The table below covers 11 crystals that contain chlorine and gives the Poisson's ratio and formation energy of each. PET-OMAD-S+D3(BJ) calculations in UPET supply every value.

| crystal | Poisson's ratio | formation energy (eV/atom) |
|---|---|---|
| Cu4BrCl3 (P-43m) | 0.440 | -0.36 |
| Mg6P3BrCl2 (R32) | 0.354 | -0.90 |
| Mg4AsBr4Cl (P-6) | 0.376 | -1.36 |
| CsRbAgSbCl6 (F-43m) | 0.344 | -1.39 |
| Mg4AsBr3Cl2 (P-62m) | 0.371 | -1.40 |
| HfSnCl8 (P2) | 0.253 | -1.48 |
| MgCdCl4 (C2/m) | 0.276 | -1.58 |
| Cs4Pb4BrCl11 (Pm) | 0.303 | -1.63 |
| ZrTiN2Cl2 (P2/m) | 0.316 | -1.85 |
| NaLiCl2 (P4/mmm) | 0.236 | -1.92 |
| CaMg2Cl6 (C2/m) | 0.265 | -2.17 |

Crystals with a higher Poisson's ratio mostly have a higher formation energy as well. ZrTiN2Cl2 breaks the pattern relative to HfSnCl8. Its Poisson's ratio is higher (0.316 against 0.253), while its formation energy is lower (-1.85 eV/atom against -1.48 eV/atom). CaMg2Cl6 shows the lowest formation energy (-2.17 eV/atom), while Cu4BrCl3 shows the highest (-0.36 eV/atom).